For 7 crystals of space group C2 I calculated the minimum direct gap and effective electron mass with TPSS, using VASP. The results are in the table below. The crystal structures were relaxed with r2SCAN before these calculations.

| crystal | minimum direct gap (eV) | electron mass (mₑ) |
|---|---|---|
| Si4Se7S | 2.738 | 0.506 |
| Ge4Se7S | 2.088 | 1.169 |
| Zr4Se7S | 1.766 | 0.981 |
| Sn4Se7S | 1.537 | 0.268 |
| Al2B3Sb5 | 1.326 | 0.299 |
| Al2Ga3Sb5 | 0.742 | 0.046 |
| Al2In3Sb5 | 0.519 | 0.035 |

Crystals with a larger effective electron mass mostly have a larger minimum direct gap as well, though not in every case. Ge4Se7S does not fit the trend. Compared with Si4Se7S, its effective electron mass is larger (1.169 mₑ against 0.506 mₑ), while its minimum direct gap is smaller (2.088 eV against 2.738 eV).